Computed maximum gap near the Fermi level, defect formation energy and maximum shift of a host atom for point defects in crystals that contain cadmium

This entry gives the calculated maximum gap near the Fermi level, defect formation energy and maximum shift of a host atom for 12 point defects in crystals that contain cadmium, obtained with LDA in VASP 6.6.1.

```
crystal	crystal structure	defect	max. gap near the Fermi level (eV)	defect formation energy (eV)	max. shift of a host atom (Å)
CdHgTeSe	P3m1	Se vacancy, cell of 35 atoms	0.243	1.97	0.8
CdHgSeS	R3m	Se vacancy, cell of 27 atoms	0.985	1.45	0.7
VCd2AsO7	Cm	O vacancy (site 3 of 5), cell of 32 atoms	1.582	4.64	0.6
Lu2CdS4	spinel	Cd-on-S antisite, cell of 28 atoms	1.182	4.54	0.5
Cd5HgTe6	P3m1	Te-on-Cd antisite (site 2 of 5), cell of 36 atoms	0.241	2.16	0.4
Zn2Cd2SeS3	Pmm2	Cd vacancy (next to 2 S and 2 Se), cell of 31 atoms	1.194	3.16	0.4
MgCdTe2	P3m1	Mg vacancy, cell of 35 atoms	1.227	3.71	0.3
Zn3CdO4	P3m1	O vacancy (site 3 of 4), cell of 31 atoms	0.937	2.24	0.3
MgZn2CdO4	P3m1	Zn-on-Cd antisite, cell of 32 atoms	0.709	-1.21	0.2
Mg4CdCuO6	P2/m	O vacancy (site 4 of 4), cell of 23 atoms	0.242	5.27	0.2
Cd2SnO4	spinel	Cd vacancy, cell of 27 atoms	0.240	5.37	0.2
Mg2Zn3CdS6	P3m1	Mg-on-Zn antisite (site 1 of 3), cell of 36 atoms	1.784	-1.31	0.1
```

The Se vacancy in CdHgTeSe shows the largest maximum shift of a host atom in the table, at 0.8 Å, while the Mg-on-Zn antisite in Mg2Zn3CdS6 shows the smallest maximum shift of a host atom, at 0.1 Å. Knowing the maximum shift of a host atom of a crystal here says little about its maximum gap near the Fermi level. The mean maximum shift of a host atom is 0.6 Å for the 3 crystals that contain selenium and 0.3 Å for all other entries. The defects considered are neutral. Their energies take the pure elements as the reservoir for exchanged atoms.